### Density and volume per atom for crystals of space group Pmm2

This table holds calculated density and volume per atom for 8 crystals of space group Pmm2. The calculations used r2SCAN as implemented in VASP. Unlike the other columns, the mean atomic mass follows directly from the formula.

| crystal | mean atomic mass (u) | density (g/cm³) | volume per atom (Å³) |
|---|---|---|---|
| Sc2AlInN4 | 35.97 | 5.4 | 11.06 |
| B4BiAsP2 | 48.64 | 5.8 | 14.02 |
| ZrHfV2Si4 | 60.49 | 6.4 | 15.62 |
| ZrHfNb2Si4 | 70.98 | 7.0 | 16.96 |
| Ga2In2As3P | 78.10 | 5.2 | 24.83 |
| NbPb2BiO6 | 81.23 | 8.0 | 16.95 |
| ZrHfTa2Si4 | 92.99 | 9.1 | 16.88 |
| CuAg2Sn | 99.50 | 9.5 | 17.34 |

- Range of the density: from 5.2 g/cm³ for Ga2In2As3P to 9.5 g/cm³ for CuAg2Sn.
- Where the mean atomic mass is higher, the density is usually higher too.
- One case against the trend: for Ga2In2As3P the mean atomic mass is 78.10 u and the density is 5.2 g/cm³, for B4BiAsP2 the mean atomic mass is 48.64 u and the density is 5.8 g/cm³. The higher mean atomic mass here comes with the lower density.
- Volume per atom 24.83 Å³ for Ga2In2As3P, 14.02 Å³ for B4BiAsP2. This difference accounts for the lower density of Ga2In2As3P, whose atoms are heavier.
- Down the group, in the series ZrHfV2Si4 6.4 g/cm³, ZrHfNb2Si4 7.0 g/cm³, ZrHfTa2Si4 9.1 g/cm³, the density increases step by step.